The following table reports calculated values of the degree of spin polarisation near the Fermi level and density of states near the Fermi level for 17 crystals that contain manganese, obtained at the PBEsol level in VASP 6.6.1. Only the mean atomic mass is independent of the calculations, being determined by the formula alone.

```
crystal,degree of spin polarisation (%),DOS within 0.2 eV of the Fermi level (states/eV per atom),mean atomic mass (u)
Mn3PtRu2Sb3 (P3m1),2,0.68,103.03
GdMn2 (cubic Laves),2,1.55,89.04
Mn4Al5Fe (P4/mmm),6,0.69,41.05
Mn3C4 (Immm),12,0.68,30.41
Ca2VMnO6 (P4/mmm),31,0.22,28.20
MnFeNi2 (Pmmm),39,1.26,57.04
BaMn2Sb2 (I4/mmm),41,0.88,98.15
MnPdO2 (R-3m),42,0.52,48.34
MnCoPb (half-Heusler),49,0.97,107.02
MnFe2Co (P4mm),49,0.77,56.39
MnFe5 (C2/m),50,1.11,55.69
Ca2ScMnBi4 (P-4m2),58,0.63,127.00
MnFe2Ni4Pd (Pmmm),59,0.90,63.48
Mn3Zn2Au (Cmmm),61,0.84,82.09
MnNi (P4/mmm),64,0.76,56.82
MnPtO2 (R-3m),67,0.44,70.50
MnSbO3 (P6_3/mmc),73,0.15,44.94
```

No consistent connection between the degree of spin polarisation near the Fermi level and the density of states near the Fermi level emerges from these data.